# Calculated band gaps for crystals that contain platinum

For 11 crystals that contain platinum, the table gives the band gaps as calculated in the unnamed plane-wave code at the r2SCAN level. The crystal structures were relaxed with r2SCAN+rVV10 before these calculations. The column for mean atomic mass comes from the formula, not from the calculations.

```json
[
  {"crystal": "PtMoSeS3", "structure": "Pm", "mean atomic mass (u)": 77.7, "band gap (eV)": 0.00},
  {"crystal": "TaPt2S6", "structure": "C2/m", "mean atomic mass (u)": 84.8, "band gap (eV)": 0.00},
  {"crystal": "TaPtTe4", "structure": "P2/m", "mean atomic mass (u)": 147.7, "band gap (eV)": 0.00},
  {"crystal": "Pt2TeSe2S", "structure": "P3m1", "mean atomic mass (u)": 118.0, "band gap (eV)": 0.00},
  {"crystal": "PtMoS4", "structure": "C2/m", "mean atomic mass (u)": 69.9, "band gap (eV)": 0.00},
  {"crystal": "TiPtS4", "structure": "C2/m", "mean atomic mass (u)": 61.9, "band gap (eV)": 0.45},
  {"crystal": "ZrPtS4", "structure": "C2/m", "mean atomic mass (u)": 69.1, "band gap (eV)": 0.78},
  {"crystal": "HfPtS4", "structure": "C2/m", "mean atomic mass (u)": 83.6, "band gap (eV)": 0.79},
  {"crystal": "PtSnS4", "structure": "C2/m", "mean atomic mass (u)": 73.7, "band gap (eV)": 1.04},
  {"crystal": "PtSn2Se3S3", "structure": "Cm", "mean atomic mass (u)": 85.1, "band gap (eV)": 1.17},
  {"crystal": "PtO2", "structure": "CdI2 type", "mean atomic mass (u)": 75.7, "band gap (eV)": 1.68}
]
```

The band gap increases at every step of the series TiPtS4 0.45 eV, ZrPtS4 0.78 eV, HfPtS4 0.79 eV, where only one element changes down a group. Knowing the mean atomic mass of a crystal in this table tells little about its band gap. TaPt2S6 and PtSn2Se3S3 have nearly the same mean atomic mass, 84.8 u and 85.1 u, but clearly different band gaps: 0.00 eV and 1.17 eV.